### Crystals with the hcp structure: density, volume per atom and lattice parameter c

The table lists the density, volume per atom and lattice parameter c of 12 crystals with the hcp structure, calculated with PET-MAD-S 1.6 in UPET.

| crystal | density (g/cm³) | volume per atom (Å³) | c (Å) |
|---|---|---|---|
| Be | 1.88 | 7.97 | 3.57 |
| Pd | 11.76 | 15.03 | 4.58 |
| Ti | 4.56 | 17.45 | 4.68 |
| Pt | 20.86 | 15.53 | 4.75 |
| Ag | 10.25 | 17.47 | 4.79 |
| Hf | 13.16 | 22.52 | 5.08 |
| Zr | 6.42 | 23.61 | 5.19 |
| Sc | 2.96 | 25.23 | 5.31 |
| Sn | 7.28 | 27.08 | 5.59 |
| La | 6.28 | 36.74 | 5.69 |
| Tl | 11.29 | 30.06 | 5.70 |
| Bi | 11.11 | 31.24 | 5.88 |

Lattice parameter c and volume per atom tend to rise together in this table. An exception: Pt, with lattice parameter c 4.75 Å, has a volume per atom of 15.53 Å³, while Ti, with lattice parameter c 4.68 Å, has 17.45 Å³. So Pt has the larger lattice parameter c, but its volume per atom is smaller. Volume per atom ranges from 7.97 Å³ for Be to 36.74 Å³ for La.